# Calculated degree of spin polarisation near the Fermi level and net spin moment per atom for crystals of space group P-6m2 that contain copper

This report covers 6 crystals of space group P-6m2 that contain copper. Their degree of spin polarisation near the Fermi level and net spin moment per atom were obtained from r2SCAN calculations carried out with VASP. Before these calculations, the structures had already been relaxed with PBEsol. The mean atomic mass in the table is not a result of the calculations but follows directly from the formula.

```
crystal     mean atomic mass (u)  degree of spin polarisation (%)  net moment per atom (μB)
Mg3CuS4                    33.09                            93.76                       0.1
Ni3Cu                      59.91                            71.31                       0.5
Co2NiCu                    60.03                            68.62                       1.1
Co3Cu                      60.09                            69.79                       1.3
ZnCo3NiCu3                 61.44                            51.05                       0.7
CoCu2Ag                    73.47                            42.59                       0.5
```

In the degree of spin polarisation near the Fermi level column the two ends are Mg3CuS4 and CoCu2Ag: Mg3CuS4 has the highest degree of spin polarisation near the Fermi level with 93.76 %, and CoCu2Ag the lowest degree of spin polarisation near the Fermi level with 42.59 %. The mean atomic mass and the degree of spin polarisation near the Fermi level broadly run against each other here. Where the mean atomic mass is higher, the degree of spin polarisation near the Fermi level is mostly lower. Compare Co3Cu with Co2NiCu. Although Co3Cu has a higher mean atomic mass (60.09 u versus 60.03 u), its degree of spin polarisation near the Fermi level is higher (69.79 % versus 68.62 %).